Calculated net spin moment per atom and Fermi velocity for crystals of space group R3m

For 7 crystals of space group R3m, net spin moment per atom and Fermi velocity were computed using rSCAN in VASP, and the results are collected below. The crystal structures were relaxed beforehand with PBEsol. No calculation lies behind the mean atomic mass. It is fixed by the composition in the formula.

| crystal | mean atomic mass (u) | net moment per atom (μB) | mean Fermi velocity (×10⁵ m/s) |
|---|---|---|---|
| HfCrCN | 64.1 | 0.663 | 4.02 |
| HfCrNO | 65.1 | 0.250 | 2.95 |
| HfFeNO | 66.1 | 0.750 | 1.70 |
| LaPrCF | 77.7 | 0.520 | 4.56 |
| AlCoPt2 | 119.0 | 0.467 | 4.86 |
| CoNiPt2 | 126.9 | 0.813 | 4.07 |
| CoCuPt2 | 128.2 | 0.559 | 4.94 |

Between HfCrNO (0.250 μB) and CoNiPt2 (0.813 μB) lies the whole spread of net spin moment per atom in this table. The Fermi velocity and the net spin moment per atom do not follow each other in any clear way here.